## Crystals that contain aluminium and their computed volume per atom and minimum direct gap

Here we have 11 crystals that contain aluminium. Their volume per atom and minimum direct gap were computed with PBEsol+U, using VASP. The mean atomic mass simply comes from the formula and is not an output of the calculations. A word of caution: some of these crystals exist only on paper. Calculations of this kind don't show whether all of them can be made.

| crystal | structure | mean atomic mass (u) | volume per atom (Å³) | minimum direct gap (eV) |
|---|---|---|---|---|
| ScZnAlO4 | R3m | 28.8 | 10.613 | 3.71 |
| AlCuO2 | P6_3/mmc | 30.6 | 9.881 | 3.30 |
| BaTiAl2O6 | R32 | 33.5 | 10.660 | 1.63 |
| LuScAl2O6 | P4/mmm | 37.0 | 9.528 | 2.11 |
| BaZrAl2O6 | R32 | 37.9 | 10.737 | 3.10 |
| BaHfAl2O6 | R32 | 46.6 | 10.690 | 3.23 |
| ZnAlPSe | R3m | 50.6 | 21.118 | 2.17 |
| LuAl2BiO6 | P4/mmm | 53.4 | 10.089 | 3.04 |
| ScAlBi2O6 | P4/mmm | 58.6 | 11.715 | 1.20 |
| ZnAl2Se4 | I-42m | 62.2 | 23.318 | 2.07 |
| AlGaCu2Te4 | I-4 | 91.8 | 26.901 | 0.89 |

The mean atomic mass and the volume per atom tend to go up together: where the mean atomic mass is higher, the volume per atom is mostly larger as well. Look at LuScAl2O6 and ScZnAlO4 to see that the rule is not strict: LuScAl2O6 has a higher mean atomic mass (37.0 u against 28.8 u), but a smaller volume per atom (9.528 Å³ against 10.613 Å³). BaZrAl2O6 and LuAl2BiO6 form one more exception. Although LuAl2BiO6 has the higher mean atomic mass (53.4 u, compared with 37.9 u for BaZrAl2O6), the volume per atom of LuAl2BiO6 is smaller, at 10.089 Å³ against 10.737 Å³. At one end of the volume per atom range we find AlGaCu2Te4 with 26.901 Å³, and at the other end LuScAl2O6 with 9.528 Å³.